**Crystals of space group Pmm2: shear modulus and mean nearest-neighbour distance**

This brief collects calculated values of shear modulus and mean nearest-neighbour distance for 16 crystals of space group Pmm2. All calculations were done with PBEsol in VASP.

```
crystal      shear modulus (GPa)  mean nearest-neighbour distance (Å)
AlBAsN                     66.39                                 1.82
Hg4Te3S                    13.86                                 2.69
NiAg5Sn2                   31.05                                 2.80
InAgTeSe                   13.93                                 2.65
Cd4Te3S                    14.78                                 2.67
Co2NiRh                   111.36                                 2.48
Si3PbC4                   139.67                                 1.93
Ni2SiGe                    44.81                                 2.34
CdHgTeSe                   14.00                                 2.70
Al3BAsP3                   51.11                                 2.27
Hg4SeS3                    15.07                                 2.56
Al2In4As3P3                32.93                                 2.50
Al2In2Sb3P                 26.55                                 2.58
Ga4SbAs2P                  41.66                                 2.43
AlIn3N4                    64.61                                 2.02
Ni3Ir                      95.58                                 2.51
```

As a rule, the shear modulus is lower where the mean nearest-neighbour distance is larger, though the trend is not strict. For NiAg5Sn2 and InAgTeSe, the relation is reversed. The mean nearest-neighbour distance of NiAg5Sn2 is larger (2.80 Å against 2.65 Å), but its shear modulus is higher (31.05 GPa against 13.93 GPa). A further case is Ni3Ir compared with Ni2SiGe. Although Ni3Ir has the larger mean nearest-neighbour distance (2.51 Å versus 2.34 Å), its shear modulus is higher, at 95.58 GPa versus 44.81 GPa. The mean nearest-neighbour distance of Al2In4As3P3, 2.50 Å, is close to the 2.51 Å of Ni3Ir. Their values of the shear modulus are well apart, 32.93 GPa and 95.58 GPa.